## Calculated defect formation energy, maximum gap near the Fermi level and maximum atomic spin moment of silicon vacancies

For each of 9 silicon vacancies, the workflow calculated the defect formation energy, maximum gap near the Fermi level and maximum atomic spin moment with r2SCAN, using VASP. The results are collected in the following table.

| crystal | crystal structure | defect | defect formation energy (eV) | max. gap near the Fermi level (eV) | max. spin moment of an atom (μB) |
|---|---|---|---|---|---|
| SiC | zinc blende | Si vacancy, cell of 31 atoms | 7.956 | 0.736 | 0.25 |
| TiSi4C5 | Cm | Si vacancy (site 4 of 4), cell of 29 atoms | 7.851 | 0.443 | 0.32 |
| SiSnC2 | P-4m2 | Si vacancy, cell of 31 atoms | 7.267 | 0.469 | 0.41 |
| Si3SnO8 | Immm | Si vacancy (site 1 of 2), cell of 47 atoms | 13.717 | 4.317 | 0.43 |
| Si3GeO8 | Cmmm | Si vacancy (site 1 of 2), cell of 23 atoms | 14.986 | 4.425 | 0.49 |
| Si2GeN4 | Imma | Si vacancy (4-fold site), cell of 55 atoms | 10.755 | 1.669 | 0.51 |
| Si2GeSnO8 | Pm | Si vacancy (site 2 of 2), cell of 47 atoms | 14.303 | 2.352 | 0.65 |
| Si3Ge3N8 | Cc | Si vacancy (site 1 of 3), cell of 27 atoms | 11.820 | 2.264 | 0.72 |
| YScSi2O7 | C2 | Si vacancy, cell of 32 atoms | 15.670 | 3.396 | 0.91 |

The highest defect formation energy in this set belongs to the Si vacancy in YScSi2O7 (15.670 eV), and the lowest defect formation energy belongs to the Si vacancy in SiSnC2 (7.267 eV). As a broad tendency, the crystals with a higher defect formation energy are also the ones with a larger maximum gap near the Fermi level, though not in every case. One exception is the Si vacancy in TiSi4C5 compared with the Si vacancy in SiSnC2. Although the defect formation energy of the Si vacancy in TiSi4C5 is higher, at 7.851 eV against 7.267 eV, its maximum gap near the Fermi level of 0.443 eV is smaller than the 0.469 eV of the Si vacancy in SiSnC2. If the crystals that contain carbon are taken separately, their 3 values of defect formation energy average 7.691 eV, whereas the others average 13.542 eV.